The table lists volume per atom, bulk modulus and density for 8 crystals of three elements. All values were calculated at the MACE-MPA-0 level with MACE.

| crystal | volume per atom (Å³) | bulk modulus (GPa) | density (g/cm³) |
|---|---|---|---|
| Ta12GaGe3 (Fm-3) | 16.626 | 177 | 15.3 |
| Ta2VMn (P2/m) | 15.341 | 220 | 12.7 |
| WMo2Si6 (C222) | 13.438 | 283 | 7.5 |
| CoNi2B3 (Cmcm) | 7.897 | 255 | 7.3 |
| Al8CoNi7 (Pmmm) | 11.957 | 173 | 6.0 |
| BaHfS2 (R3m) | 30.754 | 50 | 5.1 |
| ZrSiC2 (P3m1) | 13.430 | 146 | 4.4 |
| Li12BiSb3 (Pm-3m) | 17.961 | 32 | 3.8 |

Bulk modulus and density tend to rise together across the table. WMo2Si6 departs from the tendency relative to Ta12GaGe3: bulk modulus 283 GPa against 177 GPa, density 7.5 g/cm³ against 15.3 g/cm³. Its density is thus lower although its bulk modulus is higher. Among the crystals listed, bulk modulus is highest for WMo2Si6 and lowest for Li12BiSb3, with 283 GPa and 32 GPa respectively.